# Computed mean nearest-neighbour distance and surface energy across films that contain nitrogen

Calculations with MACE-MPA-0 in MACE 0.3.16 gave the mean nearest-neighbour distance and surface energy shown here. The set covers 14 films that contain nitrogen.

```
crystal          crystal structure    film  mean nearest-neighbour distance (Å)  surface energy (J/m²)
Zr2HfN3(010)                  Pmmn   6.9 Å                                 2.23                   1.43
Ti4Al2CN(10-10)              P-3m1   7.9 Å                                 2.21                   2.54
AlGa2As2N(010)                Imm2   7.7 Å                                 2.18                   0.42
Sc2AlIn2N5(100)               C2/m  18.3 Å                                 2.15                   1.73
InN(110)               zinc blende   5.4 Å                                 2.12                   1.35
Ti3CN2(010)                   Immm   4.2 Å                                 2.10                   1.87
Sc2AlGaN4(110)              P4/mmm  10.8 Å                                 2.10                   0.89
WMoN(100)                    I-4m2   8.5 Å                                 2.10                   1.94
ZrTi3N4(110)                P4/mmm  10.8 Å                                 2.09                   1.23
YSc2N3(10-10)                P-3m1   5.6 Å                                 2.04                   2.33
CrMo3N4(11-20)               P-6m2   7.0 Å                                 2.03                   2.02
YAl2N3(110)                 Cmc2_1  10.0 Å                                 1.93                   1.46
Ge2N2O(110)                 Cmc2_1  19.7 Å                                 1.80                   1.22
Lu2Si3N4O3(100)            P-42_1m   7.6 Å                                 1.74                   2.11
```

Plotted against the mean nearest-neighbour distance, the surface energy shows no clear pattern.